Here we look at 10 point defects in crystals that contain manganese. Their density of states near the Fermi level and maximum atomic spin moment, given in the table, come from calculations with PBE carried out in SIESTA.

<table>
<tr><th>crystal</th><th>crystal structure</th><th>defect</th><th>DOS within 0.4 eV of the Fermi level (states/eV per atom)</th><th>max. spin moment of an atom (μB)</th></tr>
<tr><td>MnNiGe</td><td>P6_3/mmc</td><td>8.33% Al, −2% biaxial strain in the (0001) plane</td><td>0.7</td><td>2.972</td></tr>
<tr><td>MnAuSn</td><td>half-Heusler</td><td>Sn vacancy, cell of 23 atoms</td><td>0.4</td><td>4.353</td></tr>
<tr><td>CaMnSi</td><td>P4/nmm</td><td>12.5% Fe</td><td>0.7</td><td>2.301</td></tr>
<tr><td>MnIn2FeO6</td><td>P-6m2</td><td>25% Sn</td><td>0.2</td><td>3.949</td></tr>
<tr><td>MnCoSb4</td><td>P2/m</td><td>Cu-doped, cell of 24 atoms</td><td>0.5</td><td>2.470</td></tr>
<tr><td>Mn2NF</td><td>R-3m</td><td>Cl-doped, cell of 28 atoms</td><td>0.6</td><td>3.873</td></tr>
<tr><td>MnFe2Co2Ni7</td><td>Pmmm</td><td>7.14% Cu</td><td>0.8</td><td>3.344</td></tr>
<tr><td>LaMn2Ge2</td><td>I4/mmm</td><td>La vacancy, cell of 24 atoms</td><td>0.8</td><td>2.358</td></tr>
<tr><td>MnTe2</td><td>Pa-3</td><td>6.25% Bi</td><td>0.6</td><td>3.775</td></tr>
<tr><td>VMnAlC</td><td>P-6m2</td><td>25% Sn</td><td>0.8</td><td>1.626</td></tr>
</table>

Broadly speaking, the crystals with a larger maximum atomic spin moment are those with a lower density of states near the Fermi level, though the link is a tendency rather than a rule. MnFe2Co2Ni7 with 7.14% Cu and CaMnSi with 12.5% Fe go against this tendency. MnFe2Co2Ni7 with 7.14% Cu has the larger maximum atomic spin moment (3.344 μB against 2.301 μB), yet its density of states near the Fermi level is higher: 0.8 states/eV per atom against 0.7 states/eV per atom.